Here we collect the mean nearest-neighbour distance, maximum zone-centre phonon frequency without LO shift and minimum optical phonon frequency of 13 crystals that contain selenium. The values come from calculations with r2SCAN, run in the unnamed code.

| crystal | structure | mean nearest-neighbour distance (Å) | max. phonon at Γ, no LO shift (cm⁻¹) | min. optical phonon at Γ (cm⁻¹) |
|---|---|---|---|---|
| CaCuGeSe3 | P-6 | 2.527 | 269.6 | -116.87 |
| ScZnCuSe3 | Cm | 2.450 | 292.8 | 48.33 |
| CdSeO4 | Cmcm | 1.744 | 933.4 | 56.19 |
| TaPbSe2 | P-6m2 | 2.709 | 276.1 | 21.89 |
| BeCd2Se3 | P3m1 | 2.442 | 546.7 | 22.67 |
| ZnCdTeSe | P3m1 | 2.607 | 182.5 | 35.71 |
| Li2CdGeSe4 | I-42m | 2.445 | 356.5 | 56.50 |
| Cu2AgSbSe4 | I-42m | 2.459 | 216.3 | 30.35 |
| Cd2Hg2SeS3 | P3m1 | 2.569 | 287.1 | 20.58 |
| CdSnPb2Se4 | R3m | 2.980 | 159.6 | 34.75 |
| NbAu3Se4 | P-43m | 2.539 | 265.3 | 28.21 |
| Zn3CdTe3Se | P3m1 | 2.626 | 199.8 | 28.95 |
| RuSe2 | rutile | 2.446 | 284.1 | -46.75 |

The mean nearest-neighbour distance and the maximum zone-centre phonon frequency without LO shift tend to move in opposite directions. A larger mean nearest-neighbour distance usually goes with a lower maximum zone-centre phonon frequency without LO shift. TaPbSe2 and Cu2AgSbSe4 break the pattern. The mean nearest-neighbour distance is 2.709 Å for TaPbSe2 and 2.459 Å for Cu2AgSbSe4. The maximum zone-centre phonon frequency without LO shift is 276.1 cm⁻¹ for TaPbSe2 and 216.3 cm⁻¹ for Cu2AgSbSe4, so that of TaPbSe2 is higher. CdSnPb2Se4 has the largest mean nearest-neighbour distance in the table, 2.980 Å. CdSeO4 has the smallest, 1.744 Å.

In the table, a negative frequency stands for an imaginary one. An imaginary frequency means the structure is not stable in this form.